# Mean nearest-neighbour distance and density of crystals that contain titanium

Here you find calculated mean nearest-neighbour distance and density for 13 crystals that contain titanium. The method is HSE06+D3, and the program is VASP 6.6.1. The mean atomic mass is not a calculated result. It follows from the formula.

| crystal | mean nearest-neighbour distance (Å) | mean atomic mass (u) | density (g/cm³) |
|---|---|---|---|
| TiN2O6F2 (P-3m1) | 1.39 | 19 | 2.872 |
| TiP2O6F2 (P-3m1) | 1.55 | 22 | 2.852 |
| TiAs2O6F2 (P-3m1) | 1.69 | 30 | 3.513 |
| TiS3 (P2_1/m) | 2.23 | 36 | 3.241 |
| TiS2 (CdI2 type) | 2.40 | 37 | 3.220 |
| ZrTiS6 (Pm) | 2.27 | 41 | 3.470 |
| ZrTiS4 (C2/m) | 2.45 | 45 | 3.467 |
| ZrHfTi2S8 (P-1) | 2.44 | 52 | 4.070 |
| HfTiS6 (Pm) | 2.27 | 52 | 4.446 |
| HfTiS4 (P-3m1) | 2.47 | 59 | 4.660 |
| HfTiS4 (C2/m) | 2.44 | 59 | 4.667 |
| Hf2TiSe4S2 (C2/m) | 2.54 | 87 | 6.152 |
| Hf2TiSe5S (P3m1) | 2.59 | 92 | 6.382 |

TiN2O6F2 has the smallest mean nearest-neighbour distance of all entries. Hf2TiSe5S has the largest mean nearest-neighbour distance. Crystals with a higher mean atomic mass tend to have a larger mean nearest-neighbour distance as well. Take ZrHfTi2S8 and ZrTiS4. The mean atomic mass of ZrHfTi2S8 is higher (52 u vs. 45 u), but its mean nearest-neighbour distance is smaller (2.44 Å vs. 2.45 Å). This goes against the trend. Down one group, with all else fixed: TiN2O6F2 1.39 Å, TiP2O6F2 1.55 Å, TiAs2O6F2 1.69 Å. The mean nearest-neighbour distance increases at each step.